Films with (11-20) faces: ionisation energy, band gap and electron affinity

Calculations with r2SCAN in VASP 6.6.1 gave the ionisation energy, band gap and electron affinity of 10 films with (11-20) faces, which are collected in the table. The structures used were those relaxed previously with PBEsol, a separate method.

```
crystal             crystal structure                    film  ionisation energy (eV)  band gap (eV)  electron affinity (eV)
YAlN2(11-20)                     P3m1                   6.9 Å                     3.6           2.01                     1.6
MgTe(11-20)                  wurtzite                  20.5 Å                     6.2           3.26                     2.9
CaZn2SbAs(11-20)                 P3m1                   4.3 Å                     4.8           1.79                     3.0
SrAl2Si2(11-20)                 P-3m1                   8.4 Å                     3.8           0.62                     3.1
AlSb(11-20)                  wurtzite                  13.1 Å                     5.1           1.32                     3.8
InAlN2(11-20)                       –  7 Å, Al at the surface                     5.7           1.55                     4.2
Al2PN(11-20)                      R3m                   5.2 Å                     5.4           1.15                     4.2
LiInTe2(11-20)                   P3m1                  11.3 Å                     5.6           1.33                     4.3
Al2In3Sb4As(11-20)                R3m                   6.7 Å                     5.0           0.36                     4.6
Ag6TeO6(11-20)                    R-3                  10.3 Å                     5.2           0.53                     4.7
```

In general, the electron affinity is smaller where the band gap is larger. An exception is found in LiInTe2(11-20) and SrAl2Si2(11-20): the band gap of LiInTe2(11-20) is larger (1.33 eV against 0.62 eV), but its electron affinity of 4.3 eV is larger than the 3.1 eV of SrAl2Si2(11-20). Of all entries, MgTe(11-20) has the largest band gap (3.26 eV) and Al2In3Sb4As(11-20) the smallest (0.36 eV).